### Band gaps for a set of crystals that contain silicon

Calculations with B3LYP in PySCF were carried out for 14 crystals that contain silicon. The table gives the resulting band gaps. Prior to these calculations, all structures had been relaxed using PBE. The column for mean atomic mass requires no calculation of the kind described above. It is determined by the formula.

| crystal | structure | mean atomic mass (u) | band gap (eV) |
|---|---|---|---|
| SiO2 | Fd-3m | 20.03 | 7.3 |
| SiGeO4 | F-43m | 27.45 | 6.4 |
| SnSiO4 | F-43m | 35.13 | 4.8 |
| SiSnC2 | P-4m2 | 42.70 | 2.6 |
| SiGe | zinc blende | 50.36 | 1.8 |
| SiGe | Pmma | 50.36 | 1.7 |
| SiGe | Imm2 | 50.36 | 1.7 |
| SiGe | P2_1/m | 50.36 | 1.7 |
| Si3Ge | P-4m2 | 39.22 | 1.7 |
| SiGe | wurtzite | 50.36 | 1.6 |
| Si3Ge5 | Cm | 55.93 | 1.2 |
| Ca3SiO | Pm-3m | 32.86 | 1.0 |
| HgSiAsN | P3m1 | 79.40 | 0.8 |
| SiSn | Imm2 | 73.40 | 0.7 |

The mean atomic mass and the band gap tend to move in opposite directions: where the mean atomic mass is higher, the band gap is mostly smaller. Comparing SiGe (zinc blende) with Ca3SiO gives a counterexample. The mean atomic mass is higher for SiGe (zinc blende) (50.36 u against 32.86 u), while the band gap is larger (1.8 eV against 1.0 eV).

Of the crystals in the table, 4 contain oxygen. Their mean band gap is 4.9 eV, while that of the other crystals is 1.6 eV. SiO2 shows the largest band gap, 7.3 eV, whereas SiSn shows the smallest, 0.7 eV.